Calculated formation energy and mean nearest-neighbour distance of crystals of space group C2/m that contain molybdenum

The formation energy and mean nearest-neighbour distance of 17 crystals of space group C2/m that contain molybdenum in this table come from SevenNet-0 calculations in SevenNet 0.13.0. The atomic mass column is taken from the chemical formula alone.

| crystal | formation energy (eV/atom) | mean atomic mass (u) | mean nearest-neighbour distance (Å) |
|---|---|---|---|
| WMo5 | -0.0139 | 110.60 | 2.6759 |
| W7Mo | -0.0178 | 172.85 | 2.7544 |
| W3Mo2Si10 | -0.4785 | 68.28 | 2.6075 |
| TiMo2SnS8 | -0.7476 | 51.25 | 2.4437 |
| Mo6C5 | -0.1237 | 57.80 | 2.0979 |
| WMoSi4 | -0.4933 | 65.36 | 2.6057 |
| WMo2N3 | -0.4056 | 69.63 | 2.1663 |
| Hf2V2WMo | -0.1837 | 123.11 | 2.7774 |
| MoP2 | -0.6009 | 52.63 | 2.4019 |
| Nb2V2WMo | -0.1067 | 94.58 | 2.6838 |
| W2MoSi6 | -0.4658 | 70.24 | 2.6120 |
| CrMo5N6 | -0.4749 | 51.32 | 2.1331 |
| Ti2V2WMo | -0.1059 | 79.57 | 2.6850 |
| VMoSi4 | -0.4999 | 43.21 | 2.5777 |
| Zr2V2WMo | -0.1427 | 94.02 | 2.7917 |
| NbRe2Mo | -0.1152 | 140.32 | 2.7313 |
| Nb2Mo3 | -0.1725 | 94.73 | 2.7549 |

Zr2V2WMo has the largest mean nearest-neighbour distance in the table, 2.7917 Å, and Mo6C5 the smallest, 2.0979 Å. Crystals with a higher mean atomic mass mostly have a larger mean nearest-neighbour distance as well. Compare Mo6C5 and VMoSi4: the mean atomic mass is higher for Mo6C5 (57.80 u, against 43.21 u), but the mean nearest-neighbour distance is smaller (2.0979 Å, against 2.5777 Å). Down one group the mean nearest-neighbour distance changes direction along the way, as the series Ti2V2WMo 2.6850 Å, Zr2V2WMo 2.7917 Å, Hf2V2WMo 2.7774 Å shows. With almost equal mean atomic mass (69.63 u and 70.24 u), WMo2N3 and W2MoSi6 still differ in mean nearest-neighbour distance, at 2.1663 Å and 2.6120 Å.